This table gives the band gap and formation energy for 12 crystals of space group F-43m that contain tellurium. The values come from calculations with PBEsol, done in VASP.

```
crystal,band gap (eV),formation energy (eV/atom)
Li3TaTe2Se2,2.1,-0.7808
BaSrMgTeO6,2.3,-2.4250
Be4TeO7,1.4,-2.2684
CsRbTeI6,1.1,-1.0054
Cr4InAuTe8,0.0,-0.1475
LiLu4AlTe8,0.0,-1.0921
Ta4GaTe4Se4,0.0,-0.5891
CaLaAgTeO6,0.0,-1.7996
Ta4InTe4Se4,0.0,-0.5474
GaAgTe2,0.0,-0.1336
Ta4AlTe4Se4,0.0,-0.5992
Mg4TeO7,0.7,-2.0981
```

Of all crystals in the table, GaAgTe2 has the highest formation energy, at -0.1336 eV/atom. The lowest formation energy belongs to BaSrMgTeO6, at -2.4250 eV/atom. As a tendency, the band gap is smaller in crystals whose formation energy is higher. This does not hold for every pair. Compare Li3TaTe2Se2 with CaLaAgTeO6. The formation energy is higher for Li3TaTe2Se2 (-0.7808 eV/atom) than for CaLaAgTeO6 (-1.7996 eV/atom). Still, the band gap of Li3TaTe2Se2 is larger, at 2.1 eV against 0.0 eV. Along Ta4AlTe4Se4 -0.5992 eV/atom, Ta4GaTe4Se4 -0.5891 eV/atom, Ta4InTe4Se4 -0.5474 eV/atom, one element is replaced by the next one down its group. Each step raises the formation energy. Among the crystals, 4 contain oxygen. Their mean formation energy is -2.1478 eV/atom, against -0.6119 eV/atom for the rest.